Computed elastic constant C33, maximum zone-centre phonon frequency without LO shift and elastic constant C11 for crystals of space group P4/m

The table below lists the elastic constant C33, maximum zone-centre phonon frequency without LO shift and elastic constant C11 of 17 crystals of space group P4/m, all calculated with PET-OMat-S in UPET.

| crystal | C33 (GPa) | max. phonon at Γ, no LO shift (cm⁻¹) | C11 (GPa) |
|---|---|---|---|
| Mg4GaNi5 | 113.26 | 324.97 | 148.93 |
| Li2NbVSe6 | 120.54 | 222.64 | 65.30 |
| GaCd4Ni5 | 152.41 | 232.12 | 167.82 |
| Zn4GaNi5 | 175.70 | 244.90 | 214.30 |
| CaTiB4C4 | 179.87 | 1370.49 | 502.84 |
| HfTi5Ge4 | 183.04 | 297.08 | 260.85 |
| MgZr11Si8 | 186.68 | 399.09 | 239.30 |
| Ga3W2 | 190.01 | 260.81 | 163.17 |
| MgHf11Si8 | 209.99 | 413.95 | 264.42 |
| Al5PtRh4 | 225.90 | 345.08 | 295.67 |
| Al5CoRh4 | 283.34 | 378.37 | 306.73 |
| Li2BiSbO6 | 333.72 | 752.63 | 170.60 |
| Al5Rh4Ru | 347.91 | 372.26 | 345.60 |
| Li2VSbO6 | 400.16 | 882.37 | 246.95 |
| Li2TaPO6 | 422.74 | 924.76 | 327.43 |
| Li2TaAsO6 | 433.03 | 853.48 | 275.38 |
| Li2TaSbO6 | 443.47 | 842.19 | 244.01 |

- The maximum zone-centre phonon frequency without LO shift ranges from 222.64 cm⁻¹ for Li2NbVSe6 up to 1370.49 cm⁻¹ for CaTiB4C4.
- Crystals with a higher elastic constant C33 mostly have a higher maximum zone-centre phonon frequency without LO shift as well.
- The trend does not hold for Al5Rh4Ru and CaTiB4C4. The elastic constant C33 of Al5Rh4Ru (347.91 GPa) exceeds that of CaTiB4C4 (179.87 GPa), while the maximum zone-centre phonon frequency without LO shift of Al5Rh4Ru (372.26 cm⁻¹) is lower than the 1370.49 cm⁻¹ of CaTiB4C4.
- The series Li2TaPO6 924.76 cm⁻¹, Li2TaAsO6 853.48 cm⁻¹, Li2TaSbO6 842.19 cm⁻¹ changes a single element down its group, and the maximum zone-centre phonon frequency without LO shift decreases throughout.
- On average, the maximum zone-centre phonon frequency without LO shift comes to 851.09 cm⁻¹ for the 5 crystals that contain oxygen and to 405.15 cm⁻¹ for the rest.
- CaTiB4C4 and HfTi5Ge4 have nearly the same elastic constant C33, 179.87 GPa and 183.04 GPa, but clearly different maximum zone-centre phonon frequencies without LO shift, 1370.49 cm⁻¹ and 297.08 cm⁻¹.